Below are 13 films with (110) faces with their ionisation energy, minimum direct gap and electron affinity, calculated with LDA using CP2K 2026.2. The structures come from an earlier relaxation with r2SCAN.

| crystal | crystal structure | film | ionisation energy (eV) | minimum direct gap (eV) | electron affinity (eV) |
|---|---|---|---|---|---|
| ZnO(110) | zinc blende | 6.4 Å | 6.3 | 1.3 | 5.0 |
| LaVO4(110) | I4_1/amd | 7.9 Å | 7.3 | 2.8 | 4.5 |
| ZnSiP2(110) | I-42d | 3.8 Å | 6.0 | 1.5 | 4.5 |
| MgSnAs2(110) | I-42d | 4.3 Å | 5.6 | 1.3 | 4.3 |
| InAgSe2(110) | I-42d | 4.3 Å | 6.0 | 1.9 | 4.2 |
| Zn2CdS3(110) | Cmc2_1 | 11.7 Å | 6.1 | 1.9 | 4.2 |
| Ga2InP3(110) | Cmc2_1 | 7.7 Å | 5.7 | 1.8 | 3.9 |
| ZnS(110) | zinc blende | 11.4 Å | 6.1 | 2.2 | 3.9 |
| AlN(110) | zinc blende | 4.6 Å | 5.3 | 2.0 | 3.7 |
| MgO(110) | rock salt | 19.3 Å | 4.9 | 2.0 | 2.9 |
| RbKIBr(110) | P4/mmm | 13.8 Å | 6.0 | 3.8 | 2.2 |
| Cs3AlF6(110) | Fm-3m | 9.8 Å | 6.7 | 4.8 | 1.9 |
| Cs2SiF6(110) | Fm-3m | 9.4 Å | 8.0 | 6.4 | 1.6 |

Of all entries, ZnO(110) has the largest electron affinity (5.0 eV) and Cs2SiF6(110) the smallest electron affinity (1.6 eV). On the whole, the minimum direct gap drops as the electron affinity rises, though not in every case.

LaVO4(110) and Ga2InP3(110) go against this. LaVO4(110) has the larger electron affinity (4.5 eV against 3.9 eV), yet its minimum direct gap is larger (2.8 eV against 1.8 eV). Averaged over the 4 crystals that contain zinc, the electron affinity is 4.4 eV. For the others it is 3.2 eV.